### Densities of states near the Fermi level of crystals of space group Cm

The table lists the densities of states near the Fermi level of 11 crystals of space group Cm, calculated with LDA in CP2K. Geometries were taken from a prior relaxation with PBE. Mean atomic masses come from the formulas, not from the calculations.

| crystal | DOS within 0.2 eV of the Fermi level (states/eV per atom) | mean atomic mass (u) |
|---|---|---|
| In2Te2S | 0.13 | 103.4 |
| SiGe2Pb | 0.09 | 95.1 |
| In2Ni3Sb2 | 0.47 | 92.7 |
| Na2MnSnTe4 | 0.45 | 91.3 |
| AlGaInBSb4 | 0.09 | 88.7 |
| FeSnBi2O6 | 0.35 | 68.9 |
| Ni2PI | 0.67 | 68.8 |
| MnSnBi2O6 | 0.11 | 68.8 |
| Si3Ge3Sn2C2 | 0.10 | 56.4 |
| Ti2VMoN4 | 0.48 | 37.3 |
| Si2GeC | 0.12 | 35.2 |

Sorting the crystals by density of states near the Fermi level reveals no clear pattern in the mean atomic mass. The 3 crystals that contain germanium have a mean density of states near the Fermi level of 0.10 states/eV per atom, the others one of 0.34 states/eV per atom.